This table gives calculated band gap, density and lattice parameter a for 10 crystals of space group P-43m that contain oxygen. The method is PBE, and the program is GPAW 26.7.0. The mean atomic mass in the table follows from the formula alone and needs no calculation. Densities from PBE are usually slightly too low, because its volumes come out slightly larger than measured.

| crystal | band gap (eV) | density (g/cm³) | a (Å) | mean atomic mass (u) |
|---|---|---|---|---|
| Zn4SO3 | 0.421 | 5.1 | 4.8214 | 42.70 |
| K7NaO4 | 1.655 | 2.3 | 6.3845 | 30.06 |
| Zn4Te3O | 0.000 | 5.7 | 5.7822 | 82.54 |
| Zr4H7O | 0.000 | 5.6 | 4.8619 | 32.33 |
| Zn4TeO3 | 0.000 | 5.8 | 5.0090 | 54.64 |
| Zn4S3O | 1.054 | 4.3 | 5.2364 | 46.71 |
| Hf4H7O | 0.000 | 11.0 | 4.8072 | 61.42 |
| K5Na3O4 | 1.644 | 2.3 | 6.1987 | 27.37 |
| Ca3ZnO4 | 2.447 | 3.2 | 5.0852 | 31.20 |
| ZnCd3O4 | 0.000 | 6.2 | 4.9940 | 58.33 |

There is a tendency for the lattice parameter a to be smaller in crystals whose density is higher. Compare Zn4TeO3 with Zn4SO3: a higher density for Zn4TeO3 (5.8 g/cm³ against 5.1 g/cm³) comes with a larger lattice parameter a (5.0090 Å against 4.8214 Å).